**Crystals that contain cobalt: formation energies**

The formation energies of 12 crystals that contain cobalt were calculated with VASP 6.6.1 at the PBE level and are collected in the table. Note on the columns: the mean atomic mass is taken from the formula, not calculated.

```
crystal,formation energy (eV/atom),mean atomic mass (u)
Ta2Co3P (P6_3/mmc),-0.51,95
La7Co3 (P6_3mc),-0.11,115
V6Co8Ni8Ge7 (Fm-3m),-0.18,61
TaCoP (Pnma),-0.83,90
Fe3CoNi8 (P2/m),-0.08,58
Tm3Co8Sn4 (P6_3mc),-0.29,97
Al4Co3 (C2/m),-0.23,41
TbCoBi3 (Pbcm),-0.26,169
MgAl12Co16 (I-43m),-0.21,45
Co3NiSb3As5 (Pm),-0.21,81
Pr2Fe3CoSi4 (P4mm),-0.53,62
YCo3B2 (P6/mmm),-0.49,48
```

The highest formation energy belongs to Fe3CoNi8 (-0.08 eV/atom), the lowest formation energy to TaCoP (-0.83 eV/atom). The formation energy and the mean atomic mass do not appear to be related here in any clear way. Of the crystals listed, 3 contain nickel. Their mean formation energy is -0.16 eV/atom, compared with -0.38 eV/atom for the rest.